Minimum direct gaps of crystals of three elements

The table lists the minimum direct gaps of 11 crystals of three elements, calculated with PW91 in Quantum ESPRESSO. Before the calculations, the structures were relaxed using PBEsol. The mean atomic mass given in the table is obtained from the formula, not from the calculations.

```
crystal   structure  minimum direct gap (eV)  mean atomic mass (u)
BPO4            I-4                      7.7                  17.6
La2Hf2O7      Fd-3m                      4.5                  67.9
ScGaO3           R3                      4.1                  32.5
AlGaO3          R3c                      4.1                  28.9
LaScO3     P6_3/mmc                      3.4                  46.4
HfTiO4         Pnc2                      3.2                  48.4
RbAuS          Cmcm                      2.1                 104.8
ZnIn2O4      spinel                      1.4                  51.3
Cd4HgS5      P6_3mc                      0.6                  81.1
AgAuS          Cmcm                      0.4                 112.3
GaInN2         P3m1                      0.4                  53.1
```

There is a tendency for the minimum direct gap to be smaller in crystals whose mean atomic mass is higher. The trend is broken by La2Hf2O7 and LaScO3. With 67.9 u, La2Hf2O7 has a higher mean atomic mass than LaScO3 with 46.4 u, but the minimum direct gap of La2Hf2O7 (4.5 eV) is larger than that of LaScO3 (3.4 eV).